We calculated the density of states near the Fermi level and elastic constant C12 of 11 crystals of two elements using optB86b-vdW as implemented in VASP. The table below collects the values. The column of mean atomic masses derived from the formulas, not from the calculations.

```
crystal               DOS within 0.2 eV of the Fermi level (states/eV per atom)  mean atomic mass (u)  C12 (GPa)
LiAl (Fd-3m)                                                               0.17                  17.0       37.1
ScAl3 (Cu3Au type)                                                         0.32                  31.5       42.6
LiZn (Fd-3m)                                                               0.31                  36.2       36.6
Al2Cu (antifluorite)                                                       0.28                  39.2       66.2
Co2P (antifluorite)                                                        0.53                  49.6      128.5
Al2Ru (antifluorite)                                                       0.41                  51.7      103.0
FeNi3 (Cu3Au type)                                                         0.79                  58.0      165.7
CaPd (CsCl type)                                                           0.38                  73.2       52.3
CuPd (CsCl type)                                                           0.67                  85.0      157.7
Ni3Pt (Cu3Au type)                                                         1.65                  92.8      181.3
CuIr (P4/mmm)                                                              1.57                 127.9      196.0
```

The elastic constant C12 ranged from 36.6 GPa for LiZn to 196.0 GPa for CuIr. The density of states near the Fermi level and the elastic constant C12 tended to go up together in this table. A counterexample came from ScAl3 and Al2Cu: with 0.32 states/eV per atom the density of states near the Fermi level of ScAl3 was higher than the 0.28 states/eV per atom of Al2Cu, but its elastic constant C12 of 42.6 GPa was lower than 66.2 GPa.